## Calculated values of mean nearest-neighbour distance and density for crystals of three elements

Using the unnamed code, r2SCAN+SOC calculations were carried out for 8 crystals of three elements. The table holds their calculated mean nearest-neighbour distance and density.

```
crystal          structure  mean nearest-neighbour distance (Å)  density (g/cm³)
KCdSb               P4/nmm                                3.180             4.69
ThAu2Ge2            P4/nmm                                2.695            12.50
BaZn2Ni                R3m                                2.639             6.03
Cd5HgS6               P3m1                                2.545             5.19
LaHfN2                R-3m                                2.352            10.03
Th2InH4             I4/mcm                                2.237             9.77
SrHfO3    cubic perovskite                                2.229             7.48
GaAlN2                P3m1                                1.906             4.75
```

The density was highest for ThAu2Ge2, with 12.50 g/cm³, and lowest for KCdSb, with 4.69 g/cm³. The density and the mean nearest-neighbour distance showed no evident connection across these crystals. The density hardly differed between KCdSb (4.69 g/cm³) and GaAlN2 (4.75 g/cm³), while the mean nearest-neighbour distance did: 3.180 Å against 1.906 Å.